Crystals of space group P-6m2: mean nearest-neighbour distance, formation energy and density

The table lists the mean nearest-neighbour distance, formation energy and density of 12 crystals of space group P-6m2, calculated with PBE in GPAW. The mean atomic mass column reflects the formula of each crystal, not a computed value.

| crystal | mean nearest-neighbour distance (Å) | formation energy (eV/atom) | mean atomic mass (u) | density (g/cm³) |
|---|---|---|---|---|
| CaAlSi | 2.713 | -0.383 | 31.7 | 2.3 |
| Al6SiGe | 2.831 | 0.119 | 32.8 | 3.3 |
| La2Be3AsP3 | 2.343 | -0.664 | 52.5 | 3.8 |
| Al6CoAg | 2.498 | -0.046 | 41.1 | 4.2 |
| Y4Sb2S3 | 2.811 | -1.563 | 77.3 | 4.7 |
| Al6CuIr | 2.510 | -0.286 | 52.2 | 5.5 |
| AlGaIn2O6 | 1.991 | -1.949 | 42.2 | 6.0 |
| Cd3Sn3B2C2 | 2.332 | 0.919 | 73.9 | 6.8 |
| Sr2AgAuSb2 | 3.013 | -0.827 | 120.6 | 6.9 |
| Ni8SiGe3 | 2.376 | -0.323 | 59.6 | 8.5 |
| Hf6AlSiC4 | 2.379 | -0.861 | 97.8 | 10.8 |
| Ir6GePb | 2.742 | 0.332 | 179.1 | 19.0 |

The formation energy ranges from -1.949 eV/atom for AlGaIn2O6 up to 0.919 eV/atom for Cd3Sn3B2C2. Across the table, the mean nearest-neighbour distance and the formation energy vary without a clear connection. Al6SiGe and Y4Sb2S3 agree closely in mean nearest-neighbour distance at 2.831 Å and 2.811 Å, but their formation energies of 0.119 eV/atom and -1.563 eV/atom are clearly apart.

Whether all of these crystals can be made lies outside what these calculations show, and some of them exist only on paper.